Calculations with PBEsol in VASP gave the maximum zone-centre phonon frequency without LO shift and band gap of 6 crystals of space group R3 shown in the table.

```
crystal     max. phonon at Γ, no LO shift (cm⁻¹)  band gap (eV)
Co3IrSi4                                   436.2          0.000
LiAlSn2O6                                  678.5          2.494
BaSrScSbO6                                 763.7          3.656
AlIn6Sb7                                   288.9          0.000
CsHgAs3O6                                  801.9          1.509
Si7Ge                                      449.6          0.000
```

Crystals that contain oxygen (3 entries) have a mean band gap of 2.553 eV, the others one of 0.000 eV. A higher maximum zone-centre phonon frequency without LO shift mostly goes with a larger band gap. CsHgAs3O6 and LiAlSn2O6 do not follow this tendency. The maximum zone-centre phonon frequency without LO shift of CsHgAs3O6 is higher (801.9 cm⁻¹ vs. 678.5 cm⁻¹), yet its band gap is smaller than that of LiAlSn2O6 (1.509 eV vs. 2.494 eV).